### Crystals of two elements: density of states near the Fermi level and basal-plane Drude plasma energy

The table below lists the calculated density of states near the Fermi level and basal-plane Drude plasma energy of 12 crystals of two elements. All values were obtained with r2SCAN in the unnamed code. The crystal structures used here had previously been relaxed with PBEsol.

```
crystal  structure  DOS within 0.2 eV of the Fermi level (states/eV per atom)  basal-plane Drude plasma energy (eV)
Au5Sn          R32                                                       0.26                                  6.93
Al3Ag        P-6m2                                                       0.31                                  8.80
Zn3Ga2        R-3m                                                       0.33                                  9.76
In3Ag        P-6m2                                                       0.37                                  8.90
AgSn3        P-6m2                                                       0.44                                  8.64
In5Sn          R32                                                       0.45                                  9.67
PdS      NiAs type                                                       0.47                                  3.74
CoAs     NiAs type                                                       0.57                                  6.12
Ta2Ag    CdI2 type                                                       0.66                                  4.57
IrRu         P-3m1                                                       0.81                                  8.60
RbSe2       I4/mmm                                                       0.99                                  2.00
YTe        WC type                                                       1.29                                  3.79
```

Among these crystals, Zn3Ga2 has the highest basal-plane Drude plasma energy, at 9.76 eV, and RbSe2 the lowest, at 2.00 eV. A higher density of states near the Fermi level usually goes along with a lower basal-plane Drude plasma energy, although the pattern is not strict. The tendency does not hold everywhere. For In5Sn, the density of states near the Fermi level is 0.45 states/eV per atom, above the 0.26 states/eV per atom of Au5Sn, but the basal-plane Drude plasma energy of In5Sn, 9.67 eV, is higher than that of Au5Sn, 6.93 eV.